For 8 crystals of space group I-4, the effective electron mass and band gap were computed at the PBEsol level in SIESTA and are listed here. We did not relax the structures again. They had been relaxed earlier with r2SCAN. The column for mean atomic mass came from the formula alone, not from the calculations.

| crystal | mean atomic mass (u) | electron mass (mₑ) | band gap (eV) |
|---|---|---|---|
| ZrHfSiGeO8 | 41.5 | 2.4 | 4.18 |
| Sc2AlGaN4 | 30.3 | 1.7 | 2.68 |
| Al2HgS4 | 54.7 | 0.3 | 2.23 |
| BaCaZrHfO6 | 54.3 | 0.9 | 3.77 |
| Ga2HgS4 | 66.9 | 0.2 | 1.77 |
| In2HgS4 | 79.8 | 0.2 | 1.26 |
| Hf2SiGeO8 | 48.8 | 1.2 | 4.45 |
| Ga2CdSe4 | 81.1 | 0.1 | 1.48 |

The mean atomic mass and the effective electron mass mostly moved in opposite directions: where the mean atomic mass was higher, the effective electron mass was usually smaller. ZrHfSiGeO8 and Sc2AlGaN4 went against the tendency. The mean atomic mass was higher for ZrHfSiGeO8 (41.5 u) than for Sc2AlGaN4 (30.3 u), while the effective electron mass of ZrHfSiGeO8 (2.4 mₑ) was larger than that of Sc2AlGaN4 (1.7 mₑ).

The mean effective electron mass was 0.2 mₑ among the 3 crystals that contain sulfur and 1.3 mₑ among the rest. ZrHfSiGeO8 came out with the largest effective electron mass, 2.4 mₑ, while Ga2CdSe4 had the smallest effective electron mass, 0.1 mₑ.